We calculate the minimum direct gaps of 6 crystals that contain potassium with PW91, running PySCF 2.15.1, and collect the results in this table. Before these calculations, we relax all crystal structures with PBE. The mean atomic mass column needs only the formula of each crystal, not a calculation.

```
crystal	mean atomic mass (u)	minimum direct gap (eV)
K2PtBr6 (Fm-3m)	84	1.09
K2Hg3Ge2S8 (C2)	72	2.00
K2BaSi4 (Ima2)	47	1.32
KNbO3 (Amm2)	36	3.01
RbKAl2Ge2O8 (P3)	32	3.67
KMgF3 (cubic perovskite)	24	7.31
```

A higher mean atomic mass generally goes with a smaller minimum direct gap in this table. K2Hg3Ge2S8 and K2BaSi4 run against this tendency: K2Hg3Ge2S8 has the higher mean atomic mass (72 u against 47 u), yet its minimum direct gap is larger (2.00 eV against 1.32 eV). At 7.31 eV, the minimum direct gap of KMgF3 is the largest in the table. K2PtBr6 sits at the other end with 1.09 eV.